We calculate the volume per atom and density of 10 crystals of space group P4/mmm that contain sulfur with TPSS, using VASP, and collect the results in the table below. Unlike the other columns, the mean atomic mass results from the formula alone.

```
crystal     volume per atom (Å³)  density (g/cm³)  mean atomic mass (u)
Sn2SeS                     26.09            5.543                    87
Sn2TeS                     28.86            5.713                    99
CaYPS                      22.97            3.471                    48
Pb6TeSe2S3                 29.10            7.726                   135
Cd2SeS                     21.98            6.343                    84
Mg2TeS                     22.41            3.858                    52
Ge2TeS                     23.79            5.321                    76
Cd2TeS                     24.62            6.483                    96
Pb2SeS                     28.34            7.698                   131
Pb2TeS                     31.09            7.664                   144
```

The largest value of the volume per atom belongs to Pb2TeS (31.09 Å³) and the smallest to Cd2SeS (21.98 Å³). The volume per atom and the mean atomic mass tend to move together: where the volume per atom is larger, the mean atomic mass is usually higher too. CaYPS departs from this tendency. Its volume per atom is larger than that of Cd2SeS (22.97 Å³ against 21.98 Å³), but its mean atomic mass is lower (48 u against 84 u).